For this exercise we computed the density and mean nearest-neighbour distance of 6 crystals that contain tellurium with bond-order, using LAMMPS 22 Jul 2025, and collected the results in the following table. Keep in mind that the mean atomic mass needs no calculation at all: the formula alone determines it.

| crystal | mean atomic mass (u) | density (g/cm³) | mean nearest-neighbour distance (Å) |
|---|---|---|---|
| Cd4TeSe3 (P-43m) | 102 | 5.811 | 2.6467 |
| Cd2TeSe (F-43m) | 108 | 5.852 | 2.6706 |
| Cd4Te3Se (P-43m) | 114 | 5.854 | 2.7068 |
| Cd3Te2Se (Cm) | 112 | 5.859 | 2.7076 |
| Cd4Te3Se (R3m) | 114 | 5.854 | 2.7288 |
| ZnCd4Te5 (Imm2) | 115 | 5.872 | 2.7302 |

As for the density, the two ends of the range are marked by ZnCd4Te5 with 5.872 g/cm³ and by Cd4TeSe3 with 5.811 g/cm³. There is a general tendency in the table for the density to increase as the mean nearest-neighbour distance increases. Contrary to this tendency, Cd4Te3Se (R3m) has a larger mean nearest-neighbour distance than Cd3Te2Se (2.7288 Å against 2.7076 Å), while its density is lower (5.854 g/cm³ against 5.859 g/cm³).